Computed values of band gap and effective electron mass for crystals that contain silicon

The table lists the band gap and effective electron mass of 10 crystals that contain silicon, calculated with PBEsol in VASP 6.6.1.

```
crystal	structure	band gap (eV)	electron mass (mₑ)
SiC2N4	Pn-3m	4.2	1.2
Si4GeSnO12	C222	3.6	0.8
HfZn2SiO6	P2_1/c	3.3	0.3
Hf2SiGeO8	P-1	2.8	0.7
ZrSiGeN4	Pm	2.1	0.6
Ti3SiO8	C222	2.0	0.8
Zn2SiO4	Cmmm	1.9	0.3
Si9Ge2PbC12	P3m1	1.5	0.5
Si2PbN4	Cc	0.9	0.3
CuAgHgSiS4	I-4	0.4	0.1
```

- As a tendency, the band gap is larger in those crystals whose effective electron mass is larger.
- Compare Ti3SiO8 and HfZn2SiO6: the first has the larger effective electron mass, 0.8 mₑ against 0.3 mₑ, but its band gap is smaller, 2.0 eV against 3.3 eV.
- With 1.2 mₑ, SiC2N4 has the largest effective electron mass of all, while the effective electron mass of CuAgHgSiS4, 0.1 mₑ, is the smallest in the table.